Listed below are the distance to the site's neighbours and density of states near the Fermi level of 14 point defects in crystals that contain tin. All values were obtained from r2SCAN calculations in VASP.

```
crystal      crystal structure                      defect  mean distance to neighbours (Å)  DOS within 0.4 eV of the Fermi level (states/eV per atom)
Cd2SnSe2S                 P3m1                    12.5% Ga                           2.8045                                                       0.14
SnO                          –              5.56% N, sheet                           2.1878                                                       0.14
GeSn                     P-3m1                     6.25% P                           2.5923                                                       0.16
Sn                     diamond                    6.25% Al                           2.6945                                                       0.19
Ge5Sn3                   P-43m                     16.7% C                           2.1892                                                       0.19
NaSn5                  P-42_1m  Cd-doped, cell of 24 atoms                           3.6125                                                       0.25
Sn5Se7                    C2/m                      20% Bi                           2.8415                                                       0.29
Pt3Sn4                    R-3m                      25% Pb                           2.9473                                                       0.33
NiCu3Ag2Sn2               Amm2                    12.5% Bi                           2.9289                                                       0.36
AuSn                 NiAs type  Ti-doped, cell of 32 atoms                           2.7989                                                       0.38
Cu2AgSn                  P-6m2  In-doped, cell of 32 atoms                           2.7012                                                       0.39
Nb2SnC                P6_3/mmc                     12.5% N                           2.1904                                                       0.47
YSn3                Cu3Au type                    12.5% Hf                           3.2415                                                       0.48
Ni3Cu3Sn2                   Pm                      25% Cd                           2.6831                                                       0.52
```

The data give no indication of a systematic dependence of the density of states near the Fermi level on the distance to the site's neighbours. Among the listed crystals, the distance to the site's neighbours is largest for Cd-doped NaSn5 (3.6125 Å) and smallest for SnO with 5.56% N (2.1878 Å).